Values for band gap and effective hole mass of 6 crystals of space group P-3m1 come from PBEsol calculations run in FLEUR. Geometries come from an earlier relaxation with PBE.

```json
[
  {"crystal": "MgPb2Se2S", "band gap (eV)": 0.516, "hole mass (mₑ)": 0.18},
  {"crystal": "Y2InN3", "band gap (eV)": 0.631, "hole mass (mₑ)": 0.46},
  {"crystal": "Ca2PbBr6", "band gap (eV)": 3.000, "hole mass (mₑ)": 0.92},
  {"crystal": "LuYAl2O6", "band gap (eV)": 3.355, "hole mass (mₑ)": 1.26},
  {"crystal": "Ca2PbCl6", "band gap (eV)": 3.856, "hole mass (mₑ)": 1.29},
  {"crystal": "Ca2PbF6", "band gap (eV)": 4.706, "hole mass (mₑ)": 4.88}
]
```

The band gap ranges from 0.516 eV for MgPb2Se2S to 4.706 eV for Ca2PbF6. Order the table by the effective hole mass and the band gap is in the same order too, for all entries.

Expect band gaps from PBEsol to be somewhat smaller than experiment.